**Calculated band gap and mean nearest-neighbour distance of films with (11-20) faces**

For 9 films with (11-20) faces, band gap and mean nearest-neighbour distance were calculated with PBE, using VASP.

| crystal | crystal structure | film | band gap (eV) | mean nearest-neighbour distance (Å) |
|---|---|---|---|---|
| NbMoN2(11-20) | P6_3/mmc | 5.8 Å | 0.00 | 2.06 |
| Zn2TeSe(11-20) | P3m1 | 4.2 Å | 2.65 | 2.45 |
| AlB2P3(11-20) | P3m1 | 6.8 Å | 0.70 | 2.00 |
| FeNi(11-20) | WC type | 5.0 Å | 0.00 | 2.43 |
| Sc4GaIn(11-20) | P-6m2 | 7.4 Å | 0.00 | 2.93 |
| Al3SbAs2(11-20) | P3m1 | 8.3 Å | 0.93 | 2.50 |
| Ga4CdAs4Se(11-20) | R3m | 4.1 Å | 1.65 | 2.44 |
| CaBe2CS(11-20) | P3m1 | 6.9 Å | 1.95 | 1.92 |
| AgSnSe2(11-20) | R-3m | 8.1 Å | 0.37 | 2.63 |

The mean nearest-neighbour distance is largest for Sc4GaIn(11-20), at 2.93 Å, and smallest for CaBe2CS(11-20), at 1.92 Å. In this table the band gap and the mean nearest-neighbour distance show no clear relation.